## Calculated transverse speed of sound and shear modulus: crystals of four elements

This table covers 15 crystals of four elements. For each crystal it gives transverse speed of sound and shear modulus, as calculated with PET-OMAD-S in UPET.

| crystal | transverse speed of sound (km/s) | shear modulus (GPa) |
|---|---|---|
| Mg2NiAgSb2 (P-4m2) | 2.364 | 35.0 |
| Zn2Si2AsP3 (C2) | 3.621 | 50.0 |
| Y4Sb2AsP (P2/m) | 2.726 | 42.5 |
| Ti2NbCN2 (I4mm) | 5.086 | 164.6 |
| ZnPb4TeSe4 (P3m1) | 1.553 | 18.5 |
| Ti2WMoSi4 (Pmm2) | 3.014 | 64.3 |
| YScTa2O8 (P2) | 2.532 | 46.0 |
| Ag5IBrCl3 (Imm2) | 1.170 | 8.8 |
| SrCaZnN2 (Cmcm) | 2.958 | 37.5 |
| LiZr4CuSb6 (I-42m) | 2.376 | 41.9 |
| ZrSiCN (P4/mmm) | 5.016 | 138.0 |
| CuAg3Au2Sn6 (R-3) | 1.473 | 20.5 |
| In2CoAg3O6 (C2/m) | 2.225 | 36.7 |
| Al3In2Sb2N3 (Cm) | 2.517 | 34.1 |
| Zn4TeSe2S (C2/m) | 2.314 | 34.0 |

The shear modulus and the transverse speed of sound tend to rise together in this table. Compare YScTa2O8 with SrCaZnN2. The shear modulus of YScTa2O8 is higher: 46.0 GPa against 37.5 GPa. The transverse speed of sound of YScTa2O8 is lower: 2.532 km/s against 2.958 km/s. Crystals that contain nitrogen number 4. Their transverse speed of sound averages 3.894 km/s. The rest average 2.306 km/s. The transverse speed of sound is highest for Ti2NbCN2 (5.086 km/s). It is lowest for Ag5IBrCl3 (1.170 km/s).